**Calculated Fermi velocity, density of states near the Fermi level and volume per atom of crystals of the Cu3Au type**

This table contains 6 crystals of the Cu3Au type. Their Fermi velocity, density of states near the Fermi level and volume per atom were not taken from experiment but calculated with PW91 in VASP.

\begin{tabular}{lrrr}
\hline
crystal & mean Fermi velocity (×10⁵ m/s) & DOS within 0.2 eV of the Fermi level (states/eV per atom) & volume per atom (Å³) \\
\hline
Pt3Sn & 3.0 & 0.3 & 16.86 \\
FePt3 & 3.0 & 1.2 & 15.03 \\
TaRh3 & 5.1 & 0.6 & 14.79 \\
ZrRh3 & 4.3 & 0.9 & 15.51 \\
VRh3 & 4.6 & 0.6 & 13.77 \\
CrRh3 & 4.7 & 1.0 & 13.59 \\
\hline
\end{tabular}

For most crystals in the table, a higher Fermi velocity is accompanied by a smaller volume per atom. Against this tendency, the volume per atom of TaRh3 (14.79 Å³) is larger than that of VRh3 (13.77 Å³), even though the Fermi velocity of TaRh3 (5.1 ×10⁵ m/s) is higher than that of VRh3 (4.6 ×10⁵ m/s).